# Crystals that contain hafnium: calculated bulk modulus and volume per atom

For this exercise we took 10 crystals that contain hafnium and calculated their bulk modulus and volume per atom with PET-MAD-S 1.6, using UPET 0.3.1. The results are in the table.

| crystal | bulk modulus (GPa) | volume per atom (Å³) |
|---|---|---|
| HfTi2MoN4 (Pmm2) | 254.67 | 10.050 |
| HfTa2C3 (Cmmm) | 246.44 | 11.482 |
| ZrHf5CN5 (Cm) | 222.53 | 11.877 |
| ZrHf5C3N3 (Cm) | 215.29 | 12.158 |
| Hf3W4Si5 (Cm) | 162.45 | 16.529 |
| HfTaAlC (P-3m1) | 151.17 | 15.277 |
| HfTaSi4 (P2_1/m) | 146.73 | 15.323 |
| HfAgGe (I4/mmm) | 128.49 | 17.940 |
| Zr3HfSi8 (C222) | 121.61 | 16.475 |
| ZrHfTi2Ge4 (Pmm2) | 113.05 | 17.301 |

The bulk modulus was highest for HfTi2MoN4 at 254.67 GPa and lowest for ZrHfTi2Ge4 at 113.05 GPa. When we sorted the crystals by volume per atom, the bulk modulus mostly went the other way: where the volume per atom was larger, the bulk modulus was usually lower. Not all crystals followed this. Compared with HfTaSi4, Hf3W4Si5 had a larger volume per atom, 16.529 Å³ against 15.323 Å³, and still a higher bulk modulus, 162.45 GPa against 146.73 GPa.